Computed mean nearest-neighbour distance and formation energy of selected crystals that contain tungsten

For 12 crystals that contain tungsten, the mean nearest-neighbour distance and formation energy were calculated with r2SCAN, using the unnamed plane-wave code, and are summarised in the table.

| crystal | structure | mean nearest-neighbour distance (Å) | formation energy (eV/atom) |
|---|---|---|---|
| LiInW2O6 | Fm-3m | 2.123 | -1.92 |
| Rh2WMo | P4/mmm | 2.731 | -0.17 |
| Ta5W2C7 | R-3m | 2.205 | -0.46 |
| WB3 | R-3m | 1.870 | -0.31 |
| ZrW5N6 | P-31m | 2.186 | -0.47 |
| TiWPC | R3m | 2.226 | -0.58 |
| Ta3WMo2 | Amm2 | 2.725 | -0.09 |
| W2Mo3N5 | P-6m2 | 2.166 | -0.32 |
| PtRuW2 | Pmm2 | 2.731 | -0.09 |
| WMoN | R3m | 2.153 | -0.23 |
| WMo | P4/nmm | 2.734 | 0.00 |
| TiV4RuW2O20 | Pm | 1.742 | -2.23 |

For WMo, a mean nearest-neighbour distance of 2.734 Å is obtained, the largest in the table. The smallest, 1.742 Å, is obtained for TiV4RuW2O20. On the whole, the formation energy is higher where the mean nearest-neighbour distance is larger, although the tendency is not strict. An exception is seen for TiWPC and WB3: TiWPC has the larger mean nearest-neighbour distance of the two (2.226 Å against 1.870 Å), yet its formation energy is lower (-0.58 eV/atom against -0.31 eV/atom). Nearly equal values of the mean nearest-neighbour distance are found for LiInW2O6 and WMoN (2.123 Å, 2.153 Å), but the formation energy is clearly different (-1.92 eV/atom against -0.23 eV/atom).